CP2K was used with PBE for all entries. The table holds substitution energy and density of states near the Fermi level. It covers 12 point defects in crystals that contain nitrogen.

| crystal | crystal structure | defect | substitution energy (eV) | DOS within 0.4 eV of the Fermi level (states/eV per atom) |
|---|---|---|---|---|
| ZrHfN2 | P-1 | C-doped, cell of 32 atoms | 1.31 | 0.304 |
| HfTiN | Cmmm | O-doped, cell of 24 atoms | -1.34 | 0.482 |
| Ti3CN2 | P-3m1 | S-doped, cell of 24 atoms | 2.40 | 0.382 |
| Zn3BN3 | P4/mmm | S-doped, cell of 28 atoms | -0.39 | 0.054 |
| NbCrN | P4/nmm | Mo-doped, cell of 24 atoms | -0.02 | 0.403 |
| ZrNbN2 | P-3m1 | Se-doped, cell of 32 atoms | 4.36 | 0.327 |
| NbWCN | P3m1 | Hf-doped, cell of 36 atoms | -2.23 | 0.310 |
| Hf5C2N3 | R-3m | O-doped, cell of 30 atoms | -1.47 | 0.240 |
| Nb5C2N3 | Cm | Ta-doped, cell of 30 atoms | -0.13 | 0.447 |
| NbN | WC type | Ta-doped, cell of 36 atoms | -0.21 | 0.128 |
| Ti3Al2MoN2 | P3m1 | O-doped, cell of 32 atoms | -1.05 | 0.520 |
| In3AsPN | P3m1 | O-doped, cell of 24 atoms | -2.92 | 0.117 |

Se-doped ZrNbN2 has the highest substitution energy in the table, at 4.36 eV. O-doped In3AsPN has the lowest, at -2.92 eV. The substitution energy and the density of states near the Fermi level show no clear relation in this table. The defects are neutral. Their energies refer to atoms exchanged with the pure elements.